**Table of elastic constant C13, estimated Vickers hardness and elastic constant C33 for crystals that contain germanium**

The values in this table are calculated elastic constant C13, estimated Vickers hardness and elastic constant C33 for 8 crystals that contain germanium, obtained with PET-MAD-S 1.6 as implemented in UPET. The mean atomic mass is taken from the formula rather than from the calculations.

| crystal | structure | C13 (GPa) | mean atomic mass (u) | estimated Vickers hardness (GPa) | C33 (GPa) |
|---|---|---|---|---|---|
| SiGe3Sn2 | P3m1 | 30 | 80.6 | 4.56 | 107.2 |
| GeSn2C | P-4m2 | 61 | 80.5 | 5.56 | 122.9 |
| Si12GeSn | R3m | 39 | 37.7 | 7.48 | 169.4 |
| Si5Ge | P3m1 | 40 | 35.5 | 8.08 | 172.6 |
| Si3Ge | P3m1 | 35 | 39.2 | 8.06 | 189.5 |
| Si5Ge5Sn2C2 | R3m | 44 | 54.6 | 7.21 | 189.8 |
| GeSn2N4 | I-42d | 84 | 52.3 | 9.44 | 193.8 |
| Si3Ge3N8 | R-3m | 90 | 29.6 | 32.59 | 645.8 |

Crystals with a higher elastic constant C13 mostly have a higher elastic constant C33 as well. GeSn2C and Si3Ge go against this tendency. The elastic constant C13 of GeSn2C is higher (61 GPa against 35 GPa), yet its elastic constant C33 is lower: 122.9 GPa against 189.5 GPa. Si3Ge3N8 has the highest elastic constant C13, 90 GPa, while SiGe3Sn2 has the lowest, 30 GPa.